The following data cover 17 crystals that contain antimony. For each, the table gives the minimum optical phonon frequency and minimum direct gap, calculated with PBE in SIESTA 5.4.2.

| crystal | structure | min. optical phonon at Γ (cm⁻¹) | minimum direct gap (eV) |
|---|---|---|---|
| RbSbF6 | R-3 | 75.21 | 4.2 |
| LiSbF6 | R-3 | 14.75 | 4.1 |
| Li2TaSbO6 | R-3 | -92.88 | 2.8 |
| Li2NbSbO6 | R-3 | 103.16 | 2.7 |
| Li3Sb | Fm-3m | 179.11 | 2.2 |
| Ba2TaSbO6 | R-3 | -36.51 | 2.0 |
| K2NbSbO6 | Fm-3m | 129.79 | 1.5 |
| K2AgSb | Cmcm | 55.49 | 1.4 |
| K2CuSb | Cmcm | 12.75 | 1.3 |
| Sr4Sb2O | I4/mmm | -30.37 | 1.3 |
| ScPdSb | half-Heusler | 166.00 | 1.1 |
| Al4SbAs2P | Cm | 63.62 | 1.0 |
| K2LiSb | Cmcm | 58.71 | 0.9 |
| OsSb2 | Pnnm | 89.91 | 0.7 |
| Al4Sb3As | P3m1 | 41.74 | 0.3 |
| Al2In2Sb3As | Pmm2 | 41.23 | 0.2 |
| GaAlSb2 | R3m | 47.40 | 0.2 |

The highest minimum optical phonon frequency in the table belongs to Li3Sb (179.11 cm⁻¹). The lowest minimum optical phonon frequency belongs to Li2TaSbO6 (-92.88 cm⁻¹). In this table the minimum optical phonon frequency and the minimum direct gap show no clear relation to each other.

The frequencies in this table follow the common convention that imaginary values are printed with a minus sign. Whenever one appears, the structure it belongs to is not stable in this form.